## Calculated ionisation energy and band gap of films that contain potassium

The table below lists the ionisation energy and band gap of 10 films that contain potassium, all calculated with r2SCAN in the unnamed plane-wave code.

```
crystal           crystal structure                     film  ionisation energy (eV)  band gap (eV)
K4ZnP2(11-20)                  R-3m                   13.9 Å                    2.81            0.8
K2ZnCdBi2(11-20)              P-6m2                    4.8 Å                    3.68            1.3
KBiS2(11-20)                   R-3m                   12.3 Å                    4.58            2.2
KSbO3(10-11)                    R-3                    4.5 Å                    5.93            3.2
KCSN(010)                      Pbcm                   16.4 Å                    6.18            4.6
KBrO3(11-20)                    R3m                   14.8 Å                    6.69            4.4
K3Ag2Cl5(110)                     –  11 Å, Ag at the surface                    7.28            2.8
KAlHF3(100)                       –    7 Å, H at the surface                    7.45            6.4
K2TiF6(10-10)                 P-3m1                    4.9 Å                    7.64            5.4
K2SiF6(110)                   Fm-3m                    5.7 Å                    8.71            7.9
```

The highest ionisation energy in the table belongs to K2SiF6(110) (8.71 eV), the lowest to K4ZnP2(11-20) (2.81 eV). A larger band gap mostly goes together with a higher ionisation energy in this table, although some crystals depart from this. One departure from the rule is found in KCSN(010), whose band gap of 4.6 eV is larger than the 2.8 eV of K3Ag2Cl5(110), while its ionisation energy of 6.18 eV is lower than the 7.28 eV of K3Ag2Cl5(110). Averaged over the 3 crystals that contain fluorine, the ionisation energy comes to 7.93 eV, compared with 5.31 eV for the rest.